Values: mean nearest-neighbour distance, band gap, formation energy and density of 7 crystals of space group R3 that contain oxygen, obtained from r2SCAN calculations run in VASP 6.6.1.

| crystal | mean nearest-neighbour distance (Å) | band gap (eV) | formation energy (eV/atom) | density (g/cm³) |
|---|---|---|---|---|
| CdCuSiGeO6 | 1.869 | 0.0 | -1.76 | 6.107 |
| GaCuSi2O6 | 1.807 | 0.7 | -2.20 | 5.324 |
| CsKPbH6O6 | 1.311 | 2.7 | -1.26 | 4.426 |
| Ca2TiSnO6 | 2.044 | 3.7 | -2.95 | 4.431 |
| NaLiTaNbO6 | 1.965 | 3.7 | -2.87 | 5.862 |
| CsKSnH6O6 | 1.297 | 4.3 | -1.44 | 3.732 |
| CsKGeH6O6 | 1.275 | 4.6 | -1.42 | 3.457 |

In most pairs of crystals, the one with the larger mean nearest-neighbour distance has the lower formation energy. CdCuSiGeO6 goes against this: its mean nearest-neighbour distance is larger than that of GaCuSi2O6 (1.869 Å against 1.807 Å), yet its formation energy is higher (-1.76 eV/atom against -2.20 eV/atom).